This table holds calculated outward shift of the neighbours and maximum shift of a host atom for 13 point defects in crystals that contain magnesium, obtained with CHGNet 0.3.0 in the chgnet package.

| crystal | crystal structure | defect | mean outward shift of neighbours (Å) | max. shift of a host atom (Å) |
|---|---|---|---|---|
| Mg3CdS4 | R3m | Mg-on-Cd antisite, −1.5% biaxial strain in the (111) plane, cell of 32 atoms | -0.09 | 0.089 |
| Mg2Zn3O5 | R3m | Mg-on-Zn antisite (site 1 of 3), cell of 30 atoms | -0.02 | 0.029 |
| MgCdO2 | P3m1 | Cd vacancy, cell of 35 atoms | 0.08 | 0.234 |
| MgZn2Te3 | P3m1 | Zn vacancy (site 4 of 4), cell of 35 atoms | 0.08 | 0.097 |
| BaSrMgWO6 | F-43m | Sr vacancy, cell of 39 atoms | 0.10 | 0.097 |
| MgZnW2O8 | P2 | Zn-on-W antisite (site 1 of 2), cell of 24 atoms | 0.10 | 0.181 |
| Rb2CaMgF6 | Fm-3m | F vacancy, cell of 29 atoms | 0.11 | 0.170 |
| Mg3ZnO4 | C2/m | Zn vacancy, cell of 31 atoms | 0.11 | 0.144 |
| Mg2Zn3S5 | R3m | S vacancy (site 2 of 5), cell of 29 atoms | 0.12 | 0.354 |
| MgTe | wurtzite | Te vacancy, −0.5% biaxial strain in the (0001) plane, cell of 35 atoms | 0.16 | 0.175 |
| MgMo2P2O10 | P1 | Mo vacancy (site 2 of 2), cell of 29 atoms | 0.17 | 2.014 |
| MgZnGe4O10 | Amm2 | Ge vacancy (site 2 of 2), cell of 47 atoms | 0.25 | 1.149 |
| MgZn2O3 | R3 | Mg vacancy (site 2 of 2), cell of 23 atoms | 0.27 | 0.395 |

At the top of the range in maximum shift of a host atom stood the Mo vacancy in MgMo2P2O10 with 2.014 Å, and at the bottom the Mg-on-Zn antisite in Mg2Zn3O5 with 0.029 Å. Crystals with a larger outward shift of the neighbours mostly had a larger maximum shift of a host atom as well. A counterexample was the Zn vacancy in Mg3ZnO4 compared with the Cd vacancy in MgCdO2. Its outward shift of the neighbours of 0.11 Å exceeded the 0.08 Å of the Cd vacancy in MgCdO2, but its maximum shift of a host atom of 0.144 Å was smaller than the 0.234 Å of the Cd vacancy in MgCdO2.